Calculated work function and density of states near the Fermi level of films with (11-20) faces

The table below lists the work function and density of states near the Fermi level of 6 films with (11-20) faces, all calculated with PBE+D3(BJ) in CP2K. The geometries used here come from an earlier relaxation with PBE.

```
crystal          crystal structure   film  work function (eV)  DOS within 0.2 eV of the Fermi level (states/eV per atom)
K2Ge2CS(11-20)                P3m1  5.2 Å               1.480                                                       0.21
In2BSb2P(11-20)               P3m1  6.3 Å               4.098                                                       0.25
MgB2(11-20)                 P6/mmm  4.6 Å               4.354                                                       0.46
AuSbTe2(11-20)                 R3m  6.2 Å               4.750                                                       0.50
Si2GeC(11-20)                 P3m1  5.2 Å               5.066                                                       0.48
Si3C(11-20)                   P3m1  5.1 Å               5.314                                                       0.50
```

There is a general tendency for a larger work function to come with a higher density of states near the Fermi level, with some exceptions. Compare AuSbTe2(11-20) with Si2GeC(11-20): the density of states near the Fermi level is higher for AuSbTe2(11-20) (0.50 states/eV per atom against 0.48 states/eV per atom), while the work function is smaller (4.750 eV against 5.066 eV).